The formation energy and band gap of crystals of space group Pmm2 that contain oxygen

For 13 crystals of space group Pmm2 that contain oxygen, we calculated the formation energy and band gap with PBE, using ABINIT, and gathered the results in the table. Mean atomic masses need no calculations of this kind, since the formula fixes them.

\begin{tabular}{lrrr}
\hline
crystal & formation energy (eV/atom) & mean atomic mass (u) & band gap (eV) \\
\hline
SrZr2PbO6 & -2.83 & 57 & 3.3 \\
CsLiTa2O6 & -2.59 & 60 & 2.8 \\
HfTiPb2O6 & -2.39 & 74 & 2.4 \\
ZrTiPb2O6 & -2.36 & 65 & 2.4 \\
BaSrZrSnO6 & -2.69 & 53 & 2.3 \\
SrTi2PbO6 & -2.72 & 49 & 2.3 \\
KLiTa2O6 & -2.65 & 50 & 2.2 \\
TiSnPb2O6 & -1.80 & 68 & 1.9 \\
Hf3Si2Ge2SnO16 & -2.42 & 46 & 1.6 \\
HfSi2Ge2Sn3O16 & -1.96 & 41 & 1.4 \\
Zn2Cd2GeSnO8 & -1.34 & 48 & 0.5 \\
TiRuBi2O6 & -1.40 & 66 & 0.0 \\
AlRuBi2O6 & -1.36 & 64 & 0.0 \\
\hline
\end{tabular}

- The 3 crystals that contain zirconium have a mean band gap of 2.7 eV, compared with 1.5 eV for the rest.
- Crystals with a higher formation energy tend to have a smaller band gap, though not in every case.
- The trend does not hold for ZrTiPb2O6 and KLiTa2O6. With −2.36 eV/atom against −2.65 eV/atom, ZrTiPb2O6 is the one whose formation energy is higher, but its band gap is larger (2.4 eV against 2.2 eV).

As a rule, the band gaps from PBE are smaller than measured values.